### Computed density of states near the Fermi level, distance to the site's neighbours and change in volume per atom for point defects in crystals that contain nitrogen

Listed below are the density of states near the Fermi level, distance to the site's neighbours and change in volume per atom of 19 point defects in crystals that contain nitrogen. All values are calculated, with PBEsol as the method and the unnamed code as the program.

```json
[
  {"crystal": "Al5GaAs3N3", "crystal structure": "P3m1", "defect": "20% Hg", "DOS within 0.4 eV of the Fermi level (states/eV per atom)": 0.17, "mean distance to neighbours (Å)": 2.212, "change in volume (%)": 6.06},
  {"crystal": "Ti2AlN", "crystal structure": "P6_3/mmc", "defect": "Se-doped, cell of 32 atoms", "DOS within 0.4 eV of the Fermi level (states/eV per atom)": 0.47, "mean distance to neighbours (Å)": 2.304, "change in volume (%)": 4.48},
  {"crystal": "TiN", "crystal structure": "rock salt", "defect": "12.5% Pd", "DOS within 0.4 eV of the Fermi level (states/eV per atom)": 0.56, "mean distance to neighbours (Å)": 2.237, "change in volume (%)": 3.08},
  {"crystal": "AlGaAsN", "crystal structure": "P3m1", "defect": "Cd-doped, −1% biaxial strain in the (0001) plane, cell of 36 atoms", "DOS within 0.4 eV of the Fermi level (states/eV per atom)": 0.17, "mean distance to neighbours (Å)": 2.162, "change in volume (%)": 1.40},
  {"crystal": "NbMoN2", "crystal structure": "P-6m2", "defect": "25% C", "DOS within 0.4 eV of the Fermi level (states/eV per atom)": 0.29, "mean distance to neighbours (Å)": 2.202, "change in volume (%)": 0.93},
  {"crystal": "CrMo3N4", "crystal structure": "P-3m1", "defect": "Al-doped, cell of 32 atoms", "DOS within 0.4 eV of the Fermi level (states/eV per atom)": 0.46, "mean distance to neighbours (Å)": 2.035, "change in volume (%)": 0.31},
  {"crystal": "HfTi5N6", "crystal structure": "C2/m", "defect": "O-doped, cell of 24 atoms", "DOS within 0.4 eV of the Fermi level (states/eV per atom)": 0.41, "mean distance to neighbours (Å)": 2.212, "change in volume (%)": 0.23},
  {"crystal": "MoN", "crystal structure": "P6_3mc", "defect": "Na-doped, cell of 32 atoms", "DOS within 0.4 eV of the Fermi level (states/eV per atom)": 0.43, "mean distance to neighbours (Å)": 2.209, "change in volume (%)": 0.19},
  {"crystal": "ZrHf3Nb4N8", "crystal structure": "P-6m2", "defect": "O-doped, cell of 32 atoms", "DOS within 0.4 eV of the Fermi level (states/eV per atom)": 0.35, "mean distance to neighbours (Å)": 2.265, "change in volume (%)": 0.18},
  {"crystal": "ZrHfN2", "crystal structure": "Pm", "defect": "O-doped, cell of 24 atoms", "DOS within 0.4 eV of the Fermi level (states/eV per atom)": 0.31, "mean distance to neighbours (Å)": 2.322, "change in volume (%)": 0.12},
  {"crystal": "HfTiN2", "crystal structure": "P-6m2", "defect": "W-doped, cell of 36 atoms", "DOS within 0.4 eV of the Fermi level (states/eV per atom)": 0.30, "mean distance to neighbours (Å)": 2.132, "change in volume (%)": 0.10},
  {"crystal": "TaMoN2", "crystal structure": "P-6", "defect": "16.7% Nb", "DOS within 0.4 eV of the Fermi level (states/eV per atom)": 0.49, "mean distance to neighbours (Å)": 2.152, "change in volume (%)": -0.02},
  {"crystal": "ZrN", "crystal structure": "rock salt", "defect": "Hf-doped, cell of 32 atoms", "DOS within 0.4 eV of the Fermi level (states/eV per atom)": 0.31, "mean distance to neighbours (Å)": 2.243, "change in volume (%)": -0.18},
  {"crystal": "TiNbCN", "crystal structure": "P-6m2", "defect": "11.1% Mn", "DOS within 0.4 eV of the Fermi level (states/eV per atom)": 0.46, "mean distance to neighbours (Å)": 2.096, "change in volume (%)": -0.22},
  {"crystal": "ZrTiN2", "crystal structure": "P2/m", "defect": "25% Hf", "DOS within 0.4 eV of the Fermi level (states/eV per atom)": 0.37, "mean distance to neighbours (Å)": 2.243, "change in volume (%)": -0.29},
  {"crystal": "Ti2N", "crystal structure": "I4_1/amd", "defect": "5% V", "DOS within 0.4 eV of the Fermi level (states/eV per atom)": 0.49, "mean distance to neighbours (Å)": 1.998, "change in volume (%)": -0.82},
  {"crystal": "NbN", "crystal structure": "WC type", "defect": "Fe-doped, cell of 36 atoms", "DOS within 0.4 eV of the Fermi level (states/eV per atom)": 0.18, "mean distance to neighbours (Å)": 2.250, "change in volume (%)": -0.93},
  {"crystal": "ZrHfN", "crystal structure": "Pmn2_1", "defect": "Ta-doped, cell of 24 atoms", "DOS within 0.4 eV of the Fermi level (states/eV per atom)": 0.45, "mean distance to neighbours (Å)": 2.181, "change in volume (%)": -1.33},
  {"crystal": "Sc4InN3", "crystal structure": "P6_3/mmc", "defect": "V-doped, cell of 48 atoms", "DOS within 0.4 eV of the Fermi level (states/eV per atom)": 0.29, "mean distance to neighbours (Å)": 2.006, "change in volume (%)": -1.37}
]
```

For ZrTiN2 with 25% Hf and Fe-doped NbN, the distances to the site's neighbours agree closely, at 2.243 Å and 2.250 Å, whereas the densities of states near the Fermi level, 0.37 states/eV per atom and 0.18 states/eV per atom, are clearly distinct. A comparison of distance to the site's neighbours and density of states near the Fermi level across the table reveals no clear trend.